I calculated the volume per atom, formation energy and maximum atomic spin moment of 10 crystals of four elements with PBE+U, using VASP, and the values are collected in the table below. The mean atomic mass I list is simply worked out from the formula of each crystal.

| crystal | structure | volume per atom (Å³) | formation energy (eV/atom) | mean atomic mass (u) | max. spin moment of an atom (μB) |
|---|---|---|---|---|---|
| CsGdCdTe3 | Cmcm | 39.7 | -1.30 | 131 | 6.9 |
| MnTl4BiF9 | Pmc2_1 | 19.4 | -2.40 | 83 | 4.7 |
| La3TiFe5O14 | P321 | 13.6 | -2.67 | 42 | 4.2 |
| Mg2Fe2SiO7 | P-42_1m | 12.9 | -2.36 | 25 | 4.2 |
| Sr2Zn2CoF10 | C2/m | 13.3 | -3.16 | 37 | 2.8 |
| MgCoSiO4 | Pnma | 10.7 | -2.67 | 25 | 2.8 |
| SrVZnF7 | C2 | 13.6 | -3.32 | 34 | 1.9 |
| VReSbO6 | P2_1 | 13.6 | -2.02 | 51 | 1.9 |
| Li4NiAuO5 | Cmcm | 10.4 | -1.54 | 33 | 1.9 |
| V3ZnCu2O8 | C2/m | 11.0 | -1.92 | 34 | 1.4 |

I get the largest volume per atom for CsGdCdTe3 (39.7 Å³) and the smallest volume per atom for Li4NiAuO5 (10.4 Å³). As far as I can see, mean atomic mass and volume per atom tend to rise together here.

Sr2Zn2CoF10 and SrVZnF7 don't fit the trend. Although Sr2Zn2CoF10 has the higher mean atomic mass (37 u versus 34 u), its volume per atom is smaller: 13.3 Å³ against 13.6 Å³. I averaged the volume per atom separately: 12.0 Å³ for the 6 crystals that contain oxygen, and 21.5 Å³ for the rest.